Data for crystals that contain potassium: band gap, density and mean nearest-neighbour distance

Calculations with PBE in the unnamed code were performed for 10 crystals that contain potassium, and the resulting band gap, density and mean nearest-neighbour distance are collected in the table below.

| crystal | band gap (eV) | density (g/cm³) | mean nearest-neighbour distance (Å) |
|---|---|---|---|
| K3AgH2N2 (R3m) | 0.0 | 2.74 | 1.854 |
| K2SnBr6 (Fm-3m) | 1.2 | 3.51 | 2.910 |
| K2Au2GeSe4 (Fddd) | 1.3 | 5.33 | 2.659 |
| CsKBa4As2Br4 (Imm2) | 1.1 | 4.04 | 3.361 |
| K4VSbO6 (P3) | 1.8 | 3.28 | 2.122 |
| KTaAl2O6 (P4mm) | 0.3 | 5.22 | 1.999 |
| K3PSe2S2 (Fmm2) | 2.1 | 2.50 | 2.525 |
| K6InAs3 (P2_1/m) | 0.3 | 2.75 | 3.087 |
| Cs9K3In2As6 (Pm) | 0.4 | 3.96 | 3.205 |
| Cs3K9In2As6 (Pm) | 0.2 | 3.25 | 3.146 |

The mean nearest-neighbour distance and the density do not appear to be related in any clear way here. Of the crystals listed, K2Au2GeSe4 has the highest density, at 5.33 g/cm³, and K3PSe2S2 the lowest, at 2.50 g/cm³.